For 10 point defects in crystals that contain germanium we tabulate the maximum shift of a host atom and outward shift of the neighbours. These are computed results, obtained with PBEsol using VASP.

| crystal | crystal structure | defect | max. shift of a host atom (Å) | mean outward shift of neighbours (Å) |
|---|---|---|---|---|
| Si5Ge6Sn | P3m1 | Ge vacancy (site 1 of 6), cell of 35 atoms | 2.1 | −0.6 |
| GeSnTe2 | P4/mmm | Sn vacancy, cell of 31 atoms | 0.1 | 0.0 |
| Si4Ge3Sn3 | R3m | Sn vacancy (next to 4 Si), cell of 29 atoms | 2.5 | −0.8 |
| SiGeO4 | P-42_1m | O vacancy (next to 2 Ge and 1 Si), cell of 23 atoms | 0.6 | −0.2 |
| Si14GeSn | P-4m2 | Sn-on-Si antisite (site 1 of 4), cell of 32 atoms | 0.2 | 0.2 |
| K3AuGe4 | Pmmn | Au-on-Ge antisite (site 2 of 2), cell of 32 atoms | 0.3 | 0.0 |
| ZnGeP2 | P-4m2 | Zn-on-Ge antisite, cell of 32 atoms | 0.0 | 0.0 |
| Co4Si3Ge | R3 | Si-on-Ge antisite, cell of 32 atoms | 0.0 | 0.0 |
| GeSn3O8 | Immm | Ge-on-Sn antisite (site 2 of 2), cell of 24 atoms | 0.1 | −0.1 |
| Si3Ge4Sn3 | R3m | Si vacancy (next to 1 Ge and 3 Si), cell of 29 atoms | 2.0 | −0.5 |

As a general trend, a crystal with a larger outward shift of the neighbours tends to have a smaller maximum shift of a host atom. One case running against this is the Sn-on-Si antisite in Si14GeSn, whose outward shift of the neighbours (0.2 Å) exceeds that of the Zn-on-Ge antisite in ZnGeP2 (0.0 Å) while its maximum shift of a host atom (0.2 Å) is larger than that of the Zn-on-Ge antisite in ZnGeP2 (0.0 Å). Averaged over the 6 crystals that contain silicon, the maximum shift of a host atom is 1.2 Å. For the remaining crystals it is 0.1 Å.